**Table of effective electron mass and band gap: crystals that contain aluminium**

Listed below are effective electron mass and band gap of 13 crystals that contain aluminium. All values were calculated with PBEsol using Quantum ESPRESSO.

```
crystal,electron mass (mₑ),band gap (eV)
Al2GaIn2N5 (I-4m2),0.156,0.997
AlGa7N8 (Cm),0.189,2.126
Al8AsP7 (R3),0.174,0.879
Sc3AlGa2N6 (Cm),0.322,2.687
AlGa2In3P6 (Cm),0.107,0.930
GaAlN2 (P-6m2),0.215,1.886
ZnAl4CdSe8 (C2),0.180,2.050
YAl4Ga3N8 (Pm),0.249,2.300
Al3GaSb4 (I-42m),0.141,0.781
Al3GaInAs5 (Pm),0.068,0.739
AlInCu2Te4 (I-4),0.062,0.538
LaYAl2O6 (I-42m),0.627,3.619
AlGaB4N6 (Pm),0.431,2.624
```

The largest effective electron mass is that of LaYAl2O6, at 0.627 mₑ, and the smallest is that of AlInCu2Te4, at 0.062 mₑ. As a rule, though not in every case, the crystals with a larger band gap also have a larger effective electron mass. Al2GaIn2N5 and Al8AsP7 go against this tendency. The band gap of Al2GaIn2N5 is 0.997 eV and that of Al8AsP7 is 0.879 eV, but the effective electron mass of Al2GaIn2N5, 0.156 mₑ, is smaller than that of Al8AsP7, 0.174 mₑ. The 4 crystals that contain indium have a mean effective electron mass of 0.098 mₑ, the others one of 0.281 mₑ.

PBEsol usually gives band gaps below the measured values.